This table holds calculated mean nearest-neighbour distance and band gap for 14 crystals that contain phosphorus. The calculations used LAK and were run in VASP 6.6.1. The mean atomic mass needs no calculation. It is fixed by the formula.

```
crystal      structure  mean atomic mass (u)  mean nearest-neighbour distance (Å)  band gap (eV)
SrSbP           P4/nmm                  80.1                                2.672           0.00
TaNbAsP           Imm2                  94.9                                2.578           0.00
TaWMoP3             R3                  92.3                                2.487           0.00
Ga4SbP3           Amm2                  61.7                                2.429           0.51
GaIn2BP4            Pm                  54.3                                2.247           0.83
CsKSn2P2          P3m1                  78.6                                2.913           1.04
Al3AsPN           Imm2                  33.5                                2.197           1.06
GaInP2            P3m1                  61.6                                2.446           1.28
InP        zinc blende                  72.9                                2.588           1.35
AlGaIn2P4         P3m1                  56.3                                2.453           1.46
VPO5              C2/c                  23.1                                1.609           1.51
AlB3P4           P-43m                  22.9                                2.068           1.57
Ga4InP5          I-4m2                  54.9                                2.414           2.09
AlInP2          Pmn2_1                  50.9                                2.423           2.19
```

The mean nearest-neighbour distance ranges from 1.609 Å for VPO5 to 2.913 Å for CsKSn2P2. A higher mean atomic mass tends to go with a larger mean nearest-neighbour distance. This is a tendency, not a strict rule. Compare TaNbAsP with CsKSn2P2. The mean atomic mass is 94.9 u for TaNbAsP and 78.6 u for CsKSn2P2. The mean nearest-neighbour distance is 2.578 Å for TaNbAsP and 2.913 Å for CsKSn2P2, so TaNbAsP has the smaller mean nearest-neighbour distance despite its higher mean atomic mass.